**Calculated minimum direct gaps of crystals with the rock-salt structure that contain chlorine**

The table below gives the minimum direct gaps of 7 crystals with the rock-salt structure that contain chlorine, as calculated with GLLB-SC in GPAW 26.7.0. These calculations start from structures that had been relaxed with PBEsol. The column of mean atomic mass is derived from the chemical formulae rather than from the calculations.

| crystal | mean atomic mass (u) | minimum direct gap (eV) |
|---|---|---|
| LiCl | 21.2 | 10.630 |
| KCl | 37.3 | 9.966 |
| RbCl | 60.5 | 9.762 |
| NaCl | 29.2 | 9.539 |
| CsCl | 84.2 | 9.522 |
| AgCl | 71.7 | 4.440 |
| TlCl | 119.9 | 4.062 |

Taken as a whole, the table shows a smaller minimum direct gap for crystals whose mean atomic mass is higher. The tendency does not hold for KCl and NaCl. With a mean atomic mass of 37.3 u, KCl lies above NaCl at 29.2 u, yet the minimum direct gap of KCl is larger, with 9.966 eV against 9.539 eV. Replacing one element by the next heavier member of its group does not alter the minimum direct gap in a consistent direction, as LiCl 10.630 eV, NaCl 9.539 eV, KCl 9.966 eV, RbCl 9.762 eV, CsCl 9.522 eV shows.